Results for films that contain indium: band gap, electron affinity and surface energy

The values in the table come from PBEsol calculations in VASP 6.6.1 and give the band gap, electron affinity and surface energy of 13 films that contain indium.

| crystal | crystal structure | film | band gap (eV) | electron affinity (eV) | surface energy (J/m²) |
|---|---|---|---|---|---|
| GaIn4As4P(100) | I-4m2 | 6.3 Å | 0.244 | 4.7 | 0.63 |
| AlIn4Sb2P3(11-20) | R3m | 6.4 Å | 0.372 | 4.7 | 0.59 |
| GaInSb2(11-20) | R3m | 11.2 Å | 0.478 | 4.1 | 0.47 |
| AlIn2AsP2(11-20) | P3m1 | 6.1 Å | 0.516 | 4.8 | 0.71 |
| Ga2In2SbAs3(010) | Cm | 10.6 Å | 0.615 | 4.2 | 0.50 |
| InAs(110) | zinc blende | 10.8 Å | 0.638 | 4.2 | 0.55 |
| InAgO2(11-20) | R-3m | 4.9 Å | 0.656 | 4.5 | 0.99 |
| Sc4InN5(110) | I4/mmm | 9.0 Å | 0.792 | 3.1 | 1.20 |
| GaInN2(100) | Pmn2_1 | 6.7 Å | 0.936 | 4.6 | 1.43 |
| GaIn3P4(11-20) | R3m | 10.2 Å | 0.986 | 4.2 | 0.67 |
| YSc2InN4(010) | C2/m | 6.6 Å | 1.064 | 2.9 | 2.17 |
| ScInN2(010) | Pna2_1 | 7.0 Å | 1.494 | 2.9 | 1.52 |
| Al2InP3(100) | Imm2 | 4.0 Å | 2.051 | 3.8 | 0.72 |

The table shows a general tendency for the electron affinity to decrease as the band gap increases, although not in every case. GaInN2(100) and GaInSb2(11-20) go against this tendency: GaInN2(100) has the larger band gap (0.936 eV against 0.478 eV), yet its electron affinity is larger (4.6 eV against 4.1 eV). For the crystals that contain scandium, 3 in number, the mean electron affinity is 3.0 eV, while the remaining crystals average 4.4 eV.